The table lists the density, maximum zone-centre phonon frequency without LO shift and minimum optical phonon frequency of 20 crystals of space group Cmmm, all calculated with MACE-MPA-0 in MACE.

```
crystal,density (g/cm³),"max. phonon at Γ, no LO shift (cm⁻¹)",min. optical phonon at Γ (cm⁻¹)
VBiSe2O2,6.36,604.20,-133
NbW,13.51,207.58,157
TiNbS4,3.71,361.22,50
GeTeSe4,5.12,164.32,-75
Ir3WO8,10.79,644.53,112
YNi4Cu,7.71,289.48,89
Ta3AlC4,11.73,699.15,84
BaCuO2,6.03,474.20,61
YIn3N4,7.54,510.82,93
HfNb3S4O4,5.55,502.24,-148
ZrHf2NbO8,7.23,660.56,70
Ti2SnO,5.89,456.24,23
ZrSi,5.44,309.52,107
Mn2AlGa2,6.46,289.05,55
Ge2Sn3O10,6.43,732.73,74
GaIn3P4,5.57,265.55,43
Fe9PtSn2,9.46,225.07,55
Ba3Ti2SnO9,6.28,693.98,-267
CeNi4Ge,8.68,298.12,87
MgCrF4,3.36,472.99,-196
```

Sorting the table by minimum optical phonon frequency shows the density increasing for the most part. The tendency fails for ZrSi relative to Fe9PtSn2: the minimum optical phonon frequency is higher for ZrSi (107 cm⁻¹, as against 55 cm⁻¹), whereas the density is lower (5.44 g/cm³, as against 9.46 g/cm³). NbW shows the highest density in the table (13.51 g/cm³), MgCrF4 the lowest (3.36 g/cm³).

Where the table gives a negative phonon frequency, this is taken to be an imaginary one, signifying that the structure cannot be regarded as stable in this form.